**A table of boron-doped crystals that contain carbon with their substitution energy, change in volume per atom and distance to the site's neighbours**

Using UPET with PET-MAD-S 1.6, the substitution energy, change in volume per atom and distance to the site's neighbours were calculated for each of 9 boron-doped crystals that contain carbon, and the table records the results.

```
crystal	crystal structure	defect	substitution energy (eV)	change in volume (%)	mean distance to neighbours (Å)
Ti4TaAl2C3	R3m	B-doped, cell of 40 atoms	1.665	0.617	2.16
HfC	rock salt	B-doped, cell of 32 atoms	1.441	0.700	2.36
Zr2AlC	P6_3/mmc	B-doped, cell of 32 atoms	1.354	0.931	2.34
Hf2TlC	P6_3/mmc	B-doped, cell of 32 atoms	1.087	0.662	2.32
V2AlC	P6_3/mmc	B-doped, cell of 32 atoms	0.942	0.640	2.04
YC2	I4/mmm	B-doped, cell of 24 atoms	0.645	1.024	1.40
W2C	P-31m	B-doped, cell of 27 atoms	-0.051	0.476	2.13
Si3Ge3SnC	Pmm2	B-doped, cell of 32 atoms	-1.138	0.960	2.10
Ge3Sn2C	P3m1	B-doped, cell of 24 atoms	-1.301	0.492	2.05
```

As a rule, though not without exceptions, the crystals with the higher substitution energy were also those with the larger distance to the site's neighbours. One exception was B-doped Ti4TaAl2C3. Its substitution energy of 1.665 eV was higher than the 1.354 eV of B-doped Zr2AlC, but its distance to the site's neighbours of 2.16 Å was smaller than the 2.34 Å of B-doped Zr2AlC.

We also recorded an exception for B-doped V2AlC against B-doped W2C. With substitution energy values of 0.942 eV and -0.051 eV, B-doped V2AlC was the one with the higher substitution energy, but its distance to the site's neighbours (2.04 Å) was smaller than that of B-doped W2C (2.13 Å). For the 3 entries that contain aluminium, the mean substitution energy came to 1.320 eV, whereas the other entries gave 0.114 eV. The substitution energy was highest for B-doped Ti4TaAl2C3 and lowest for B-doped Ge3Sn2C, with values of 1.665 eV and -1.301 eV. The defects carried no charge. Their energies assumed that atoms were exchanged with the pure elements.